The band gap and layer spacing reported here for 7 sheets that contain gallium are calculated values. I obtained them with PBE+D3(BJ), as implemented in VASP, and list them in the table.

```json
[
  {"crystal": "GaSb2AsP2", "form": "2 layers", "band gap (eV)": 0.00, "layer spacing (Å)": 10.1728},
  {"crystal": "GaIn2Te4", "form": "2 layers", "band gap (eV)": 0.00, "layer spacing (Å)": 14.3014},
  {"crystal": "GaInSe2", "form": "parallel, Se over In", "band gap (eV)": 1.01, "layer spacing (Å)": 8.1531},
  {"crystal": "GaSbSe2S", "form": "parallel, Se over Se", "band gap (eV)": 0.50, "layer spacing (Å)": 9.0799},
  {"crystal": "GaSe", "form": "turned 180°, Se over Ga", "band gap (eV)": 1.52, "layer spacing (Å)": 7.9922},
  {"crystal": "GaCBr", "form": "parallel, Br over Ga", "band gap (eV)": 0.00, "layer spacing (Å)": 10.1770},
  {"crystal": "GaIn5Se6", "form": "2 layers", "band gap (eV)": 1.04, "layer spacing (Å)": 8.2820}
]
```

The mean band gap is 1.02 eV among the 4 crystals that contain selenium and 0.00 eV among those that do not. On the whole, the band gap falls as the layer spacing rises: where the layer spacing is larger, the band gap is mostly smaller. The trend breaks down for GaIn5Se6 relative to GaInSe2. Its layer spacing is larger, at 8.2820 Å against 8.1531 Å, but its band gap is larger, at 1.04 eV against 1.01 eV.